Electron affinity and band gap across films that contain sulfur, computed values

The values in the table are computed ones: the electron affinity and band gap of 6 films that contain sulfur, from r2SCAN runs in the unnamed code. We did not relax the structures with the same method. They had been relaxed with PBE before these calculations.

```
crystal            crystal structure    film  electron affinity (eV)  band gap (eV)
CuAsS(010)                      Pnma   5.7 Å                     4.0            1.1
PdSeS(100)                    Pca2_1  11.7 Å                     4.6            0.6
Sn4PbTe2S3(11-20)                R3m   8.6 Å                     3.6            1.1
ReMoTe2S2(110)                  Imm2  10.2 Å                     4.5            0.2
RbLuSO(11-20)                    R3m   7.4 Å                     1.5            2.9
CdPbSeS(11-20)                   R3m   6.3 Å                     3.6            2.0
```

In the band gap column the two ends are RbLuSO(11-20) and ReMoTe2S2(110): RbLuSO(11-20) has the largest band gap with 2.9 eV, and ReMoTe2S2(110) the smallest band gap with 0.2 eV. Most crystals with a larger electron affinity show a smaller band gap, but this holds as a tendency rather than a rule. An example that breaks the trend is PdSeS(100), which has a larger electron affinity than ReMoTe2S2(110) (4.6 eV and 4.5 eV) but a band gap that is larger (0.6 eV and 0.2 eV).